The table below lists the effective electron mass and effective hole mass of 11 crystals that contain cadmium, all calculated with mBJ in VASP 6.6.1. All structures used here had first been relaxed with PBE.

| crystal | structure | electron mass (mₑ) | hole mass (mₑ) |
|---|---|---|---|
| ZnCdHgSe3 | P3m1 | 0.1 | 0.31 |
| ZnCd3Te4 | P-43m | 0.1 | 0.31 |
| ZnCd2Te3 | Cm | 0.1 | 0.32 |
| Cd5Te3Se2 | I-4m2 | 0.1 | 0.34 |
| ZnCdTe2 | P3m1 | 0.2 | 0.37 |
| ZnCd3Se4 | P-43m | 0.2 | 0.41 |
| Mg2Cd3Te4Se | R3m | 0.2 | 0.46 |
| Mg2ZnCdS4 | I-42m | 0.3 | 0.73 |
| Zn6CdO7 | Imm2 | 0.3 | 0.90 |
| HfCd2SnO6 | R3 | 0.4 | 1.82 |
| Mg2Zn2CdO5 | R3m | 0.5 | 1.46 |

Splitting the table gave a mean effective hole mass of 1.39 mₑ for the 3 crystals that contain oxygen and of 0.41 mₑ for the rest. Crystals with a larger effective electron mass mostly had a larger effective hole mass as well. Comparing Mg2Zn2CdO5 with HfCd2SnO6 went against the tendency: the effective electron mass of Mg2Zn2CdO5 was larger (0.5 mₑ against 0.4 mₑ), yet its effective hole mass was smaller (1.46 mₑ against 1.82 mₑ).

The results did not tell us which of these crystals can actually be made, and some of them have so far existed only on paper.